### Table of change in volume per atom and distance to the site's neighbours for point defects in crystals that contain gallium

Below are calculated values of the change in volume per atom and distance to the site's neighbours for 14 point defects in crystals that contain gallium. The method is PBE, and the program is VASP.

```
crystal,crystal structure,defect,change in volume (%),mean distance to neighbours (Å)
Al2GaInN4,P-42m,12.5% Zn,1.0,2.06
GaIn2N3,P3m1,25% Cd,0.4,2.22
Ga2AsN,P3m1,11.1% C,-0.5,2.07
GaInP2,P3m1,11.1% Cd,0.9,2.58
AlGa3O6,Cm,16.7% Sn,6.1,2.15
Ga2InSb2P,P3m1,"Te-doped, cell of 24 atoms",1.6,2.84
AlGa3Sb3P,Cm,16.7% Ge,1.0,2.66
Al2Ga2SnO8,C2/m,12.5% P,10.5,2.62
Ga2BP3,Pm,"Ge-doped, cell of 24 atoms",-0.2,2.33
Al5GaN6,P31m,16.7% C,3.1,1.98
LaGaO3,R-3c,4.17% F,2.6,2.21
AlGa4Sb5,Imm2,12.5% Ge,1.4,2.75
Sc2GaIn3N6,P4mm,"Cd-doped, cell of 48 atoms",0.8,2.43
GaInN2,P3m1,"Sn-doped, cell of 36 atoms",2.2,2.14
```

At the top of the range in distance to the site's neighbours stands Te-doped Ga2InSb2P, with 2.84 Å. At the bottom stands Al5GaN6 with 16.7% C, with 1.98 Å. Knowing the change in volume per atom of a crystal here says little about its distance to the site's neighbours. The 3 crystals that contain antimony have a mean distance to the site's neighbours of 2.75 Å. For the others, the mean is 2.25 Å.